## Crystals that contain platinum: mean nearest-neighbour distance and shear modulus

This entry collects mean nearest-neighbour distance and shear modulus for 17 crystals that contain platinum. None of the values is measured: I calculated all of them in VASP with PBE+D3(BJ).

| crystal | structure | mean nearest-neighbour distance (Å) | shear modulus (GPa) |
|---|---|---|---|
| PtSeS | P2_1/m | 2.4335 | 44.48 |
| HfPtSe2S2 | Pm | 2.4790 | 25.01 |
| ZrPtSn2Se8 | P2/m | 2.6116 | 16.37 |
| TiPtSe2S2 | P2/m | 2.4557 | 23.83 |
| HfPtSe4 | P2/m | 2.5740 | 22.69 |
| HfPtSe3S | P3m1 | 2.5478 | 28.39 |
| PtPBr | P3m1 | 2.4799 | 16.30 |
| Hf3PtS8 | P2/m | 2.4855 | 22.22 |
| PtS2 | CdI2 type | 2.3922 | 49.32 |
| ZrPtS4 | C2/m | 2.4479 | 20.15 |
| HfPtSe2S2 | P2/m | 2.4882 | 21.86 |
| Pt2SnS6 | P-31m | 2.4146 | 23.39 |
| PtPb2 | I4/mmm | 2.9607 | 11.41 |
| PtSnS4 | C2/m | 2.4462 | 26.83 |
| PtS2 | Pa-3 | 2.3963 | 47.73 |
| Pt3Te2 | I4/mmm | 2.6512 | 19.35 |
| ZrPtS4 | P3m1 | 2.4716 | 27.01 |

On the whole, the mean nearest-neighbour distance is smaller where the shear modulus is higher. HfPtSe3S has a higher shear modulus than ZrPtS4 (C2/m) (28.39 GPa against 20.15 GPa), yet its mean nearest-neighbour distance is larger: 2.5478 Å against 2.4479 Å.

Another case that does not fit is HfPtSe4 compared with PtPBr. With 22.69 GPa against 16.30 GPa, HfPtSe4 has the higher shear modulus, and still its mean nearest-neighbour distance of 2.5740 Å is larger than the 2.4799 Å I obtain for PtPBr. Of the crystals listed, PtS2 (CdI2 type) has the highest shear modulus, 49.32 GPa, and PtPb2 the lowest, 11.41 GPa.